Listed below are gap between filled and empty levels and substitution energy for 6 gallium-doped crystals. None of the values is measured, since all come from r2SCAN calculations in the unnamed code.

| crystal | crystal structure | defect | gap between filled and empty levels (eV) | substitution energy (eV) |
|---|---|---|---|---|
| Al2TeC | R3m | Ga-doped, cell of 64 atoms | 0.42 | 0.52 |
| SiGe3O8 | C2/m | Ga-doped, cell of 48 atoms | 0.00 | 4.35 |
| SnSiO4 | Cmmm | Ga-doped, cell of 24 atoms | 0.00 | 0.78 |
| CuSbS2 | Pnma | Ga-doped, cell of 32 atoms | 0.94 | -0.63 |
| HfSiC2 | P6_3mc | Ga-doped, +0.8% biaxial strain in the (0001) plane, cell of 32 atoms | 0.00 | 1.69 |
| CdBr2 | – | Ga-doped, sheet, cell of 36 atoms | 0.60 | 1.53 |

A mean gap between filled and empty levels of 0.00 eV is found for the 3 crystals that contain silicon. The other crystals give a mean of 0.65 eV. Crystals with a larger gap between filled and empty levels tend to have a lower substitution energy. A counterexample is found in Ga-doped CdBr2 and Ga-doped Al2TeC. With 0.60 eV against 0.42 eV, Ga-doped CdBr2 has the larger gap between filled and empty levels. With 1.53 eV against 0.52 eV, its substitution energy is still higher than that of Ga-doped Al2TeC.

The defects are neutral. Their energies refer to atoms exchanged with the pure elements.